**Table of lattice parameter c and degree of spin polarisation near the Fermi level for crystals of space group P4/mmm that contain nitrogen**

All values in the table below are results of calculations with PBEsol in GPAW. They give the lattice parameter c and degree of spin polarisation near the Fermi level of 9 crystals of space group P4/mmm that contain nitrogen.

```
crystal,c (Å),degree of spin polarisation (%)
NbCrN2,4.22,0.97
TiRuCN,4.13,6.32
HfVN2,4.34,34.53
VMoN2,4.20,8.71
Mn2Co2N,3.66,13.84
CrMoN2,4.18,11.56
ZrVN2,4.36,33.75
ZrCrCN,4.30,58.53
TaVN2,4.25,22.22
```

The degree of spin polarisation near the Fermi level ranges from 0.97 % for NbCrN2 to 58.53 % for ZrCrCN. Crystals with a higher degree of spin polarisation near the Fermi level tend to have a larger lattice parameter c as well. Of Mn2Co2N and NbCrN2, it is Mn2Co2N that has the higher degree of spin polarisation near the Fermi level (13.84 %, against 0.97 % for NbCrN2). Its lattice parameter c, however, is smaller: 3.66 Å against 4.22 Å. Another case of this kind concerns ZrCrCN and ZrVN2. Although the degree of spin polarisation near the Fermi level of ZrCrCN (58.53 %) is higher than that of ZrVN2 (33.75 %), the lattice parameter c of ZrCrCN, 4.30 Å, is smaller than the 4.36 Å found for ZrVN2.